The table lists band gaps for 11 crystals that contain potassium, calculated at the PBEsol level with FLEUR MaX-R8.1. The underlying crystal structures were obtained by relaxation with r2SCAN. The mean atomic mass is not a calculated result but follows from the formula.

| crystal | band gap (eV) | mean atomic mass (u) |
|---|---|---|
| KPbBi (Imma) | 0.00 | 152 |
| KIn6Cu4 (P-6m2) | 0.00 | 89 |
| KMgBi (P4/nmm) | 0.42 | 91 |
| K3AuO (Pm-3m) | 0.50 | 66 |
| KMgAs (P4/nmm) | 1.15 | 46 |
| K3Cu3As2 (R-3m) | 1.21 | 57 |
| KLaSn2O6 (P4/mmm) | 1.46 | 51 |
| K2PtCl6 (Fm-3m) | 1.66 | 54 |
| K2TaNbO6 (Fm-3m) | 1.78 | 45 |
| K2O (antifluorite) | 1.82 | 31 |
| KInS2 (R-3m) | 1.85 | 55 |

Where the mean atomic mass is higher, the band gap is usually smaller. Compared with KMgAs, KInS2 has a higher mean atomic mass, 55 u against 46 u, but a larger band gap, 1.85 eV against 1.15 eV.